Below are the effective electron mass and minimum direct gap of 10 crystals that contain oxygen. They were calculated with r2SCAN+rVV10. The program was VASP 6.6.1.

```
crystal           electron mass (mₑ)  minimum direct gap (eV)
SrSn3O4 (Cm)                   1.249                     1.13
Nb2O5 (Cm)                     2.760                     3.07
TaTl3O4 (I-43m)                0.434                     3.11
BiFeO3 (R3c)                   3.434                     1.87
ScBiO3 (R3c)                   0.682                     3.57
ScHO2 (Cmc2_1)                 1.670                     4.96
SnPb5O8 (P-1)                  0.929                     2.99
ZnGeSn2O4 (Pm)                 0.553                     2.09
Pb3TeO6 (Cmcm)                 0.540                     1.39
La2MgO4 (I4/mmm)               0.549                     2.94
```

No crystal in the table has a minimum direct gap above that of ScHO2, which is 4.96 eV. None has a minimum direct gap below that of SrSn3O4, which is 1.13 eV. In this table, the effective electron mass and the minimum direct gap show no clear relation. Compare Pb3TeO6 with La2MgO4. Their effective electron mass is close, at 0.540 mₑ and 0.549 mₑ. Their minimum direct gap is clearly different, at 1.39 eV and 2.94 eV.